**The interlayer binding energy and band gap of sheets that contain tellurium**

The table below holds 10 sheets that contain tellurium. Its columns give the interlayer binding energy and band gap. The values come from calculations with r2SCAN+D3(BJ) in GPAW 26.7.0.

\begin{tabular}{lrrr}
\hline
crystal & form & binding energy of the two layers (J/m²) & band gap (eV) \\
\hline
NbTeSe & turned 180°, Se over a hollow & 0.4556 & 0.0 \\
MoTeS & parallel, Te over a hollow & 0.4532 & 0.0 \\
BiSbTe2S & parallel, Te over Te & 0.3163 & 0.7 \\
Bi2Te2Se & parallel, Te over Te & 0.3118 & 0.8 \\
Ti2PTe2 & parallel, Te over Te & 0.3062 & 0.0 \\
ZnSnTe2 & turned 180°, Te over a hollow & 0.2674 & 0.3 \\
GaInTeSe & turned 180°, Te over a hollow & 0.2427 & 1.5 \\
Ga2TeSe & turned 180°, Te over a hollow & 0.2421 & 1.4 \\
Sb2TeSe2 & turned 180°, Se over Se & 0.1823 & 0.9 \\
Bi2Te2S & turned 180°, Te over Te & 0.1803 & 1.1 \\
\hline
\end{tabular}

Bi2Te2Se and Ti2PTe2 have nearly the same interlayer binding energy: 0.3118 J/m² and 0.3062 J/m². Their band gap differs clearly: 0.8 eV against 0.0 eV. Crystals with a higher interlayer binding energy mostly have a smaller band gap. This is a tendency, not a strict rule. An exception appears with BiSbTe2S and Ti2PTe2. Of the two, BiSbTe2S has the higher interlayer binding energy: 0.3163 J/m² versus 0.3062 J/m². Its band gap, however, is larger: 0.7 eV versus 0.0 eV. Likewise, compare Bi2Te2Se with ZnSnTe2. The interlayer binding energy of Bi2Te2Se is 0.3118 J/m², and that of ZnSnTe2 is 0.2674 J/m². The higher interlayer binding energy belongs to Bi2Te2Se. The band gap of Bi2Te2Se is nevertheless larger, with 0.8 eV against 0.3 eV. The 5 crystals that contain selenium have a mean band gap of 0.9 eV. The others have a mean of 0.4 eV.